Below are the density, mean nearest-neighbour distance and band gap of 12 crystals that contain iodine, obtained from PBEsol calculations in VASP.

```
crystal,structure,density (g/cm³),mean nearest-neighbour distance (Å),band gap (eV)
KI3,I4/mmm,4.3,3.265,0.00
CsSnICl2,P4/mmm,3.9,3.065,0.16
CsCdIBr2,P4/mmm,5.0,3.022,0.20
CsPbIBr2,P4/mmm,4.8,3.224,1.25
CsGeI2Br,Pmmm,4.8,3.085,1.34
CdBiS2I,C2/m,6.5,2.663,1.50
Cs2KScI6,Fm-3m,4.0,3.188,2.35
KNa3I4,Pm-3m,3.6,3.294,3.44
KLiIBr,R3m,3.5,2.998,3.57
Rb12IBr10Cl,C2/m,4.0,3.489,3.74
K4IBr3,Pm-3m,2.9,3.347,4.14
K4IF3,Pm-3m,2.5,3.041,4.52
```

At the top of the density scale stands CdBiS2I with 6.5 g/cm³, at the bottom K4IF3 with 2.5 g/cm³. Ordered by band gap, the crystals fall roughly into the reverse order of density. CdBiS2I is an exception: its band gap is larger than that of KI3 (1.50 eV against 0.00 eV), yet its density is higher (6.5 g/cm³ against 4.3 g/cm³). Splitting the table into the 6 crystals that contain potassium and the rest gives a mean density of 3.5 g/cm³ for the first group and 4.8 g/cm³ for the second.